The extinction coefficient at 193 nm, reflectance at 589 nm and band gap shown below were not measured but calculated, with TASK in VASP, for 15 crystals of three elements. Before these calculations, the crystal structures had already been relaxed with a different method, r2SCAN.

| crystal | structure | extinction coefficient at 193 nm | reflectance at 589 nm (%) | band gap (eV) |
|---|---|---|---|---|
| Mn3TeO6 | R-3 | 0.3 | 10.00 | 1.43 |
| BaSnO3 | cubic perovskite | 0.2 | 10.36 | 2.25 |
| LaAlO3 | R-3c | 0.4 | 10.74 | 5.21 |
| Ta2ZnO6 | P4_2/mnm | 1.5 | 13.78 | 4.01 |
| Ba3PdO4 | I4/mmm | 0.9 | 14.23 | 2.49 |
| LaSO | Cmce | 0.8 | 14.74 | 2.29 |
| Mn3MoO6 | R-3 | 0.7 | 17.09 | 0.54 |
| Ti3Bi4O12 | I4/mmm | 1.6 | 18.77 | 2.44 |
| PbTiO3 | cubic perovskite | 1.3 | 20.83 | 2.41 |
| W3MoO12 | I4mm | 1.1 | 23.19 | 1.03 |
| Mn3WO6 | R-3 | 0.9 | 23.75 | 1.63 |
| Si3Sn3P8 | Pm | 2.4 | 34.59 | 0.00 |
| CaNbO3 | R-3c | 1.1 | 51.07 | 0.00 |
| TiPbSe3 | cubic perovskite | 1.6 | 56.69 | 0.00 |
| BaNbO3 | cubic perovskite | 1.3 | 76.42 | 0.00 |

There is a clear trend between the extinction coefficient at 193 nm and the reflectance at 589 nm. On the whole, the crystals with a higher extinction coefficient at 193 nm also show a higher reflectance at 589 nm. Not every pair follows the trend, however. Ta2ZnO6 has a higher extinction coefficient at 193 nm than Mn3WO6, with 1.5 compared with 0.9, but its reflectance at 589 nm of 13.78 % is lower than the 23.75 % of Mn3WO6. Of all the crystals listed, Si3Sn3P8 has the highest extinction coefficient at 193 nm (2.4) and BaSnO3 the lowest (0.2).